Point defects in crystals that contain oxygen, calculated density of states near the Fermi level and change in volume per atom

Each row gives the density of states near the Fermi level and change in volume per atom of one of 7 point defects in crystals that contain oxygen, as calculated with PBEsol in VASP.

| crystal | crystal structure | defect | DOS within 0.4 eV of the Fermi level (states/eV per atom) | change in volume (%) |
|---|---|---|---|---|
| Sr2FeCuSO3 | P4/nmm | 25% Y | 0.31 | −2.786 |
| Ag5Pb2O6 | P-31m | 25% In | 0.08 | −2.287 |
| NbPbO3 | cubic perovskite | Al-doped, cell of 40 atoms | 0.35 | −0.508 |
| Ba2YCu3O7 | Pmmm | 14.3% N | 0.56 | 0.363 |
| BeCu3O4 | P3m1 | 6.25% N | 0.81 | 0.491 |
| Ru3PbO8 | C2/m | Sb-doped, cell of 24 atoms | 0.57 | 2.122 |
| SrCaIr3O8 | R3m | Cl-doped, cell of 26 atoms | 0.46 | 5.454 |

Of all entries, Cl-doped SrCaIr3O8 has the largest change in volume per atom, at 5.454 %, and Sr2FeCuSO3 with 25% Y the smallest, at −2.786 %. Density of states near the Fermi level and change in volume per atom tend to rise together in this table. Compare BeCu3O4 with 6.25% N with Cl-doped SrCaIr3O8: density of states near the Fermi level 0.81 states/eV per atom against 0.46 states/eV per atom, change in volume per atom 0.491 % against 5.454 %. The density of states near the Fermi level of BeCu3O4 with 6.25% N is higher, yet its change in volume per atom is smaller.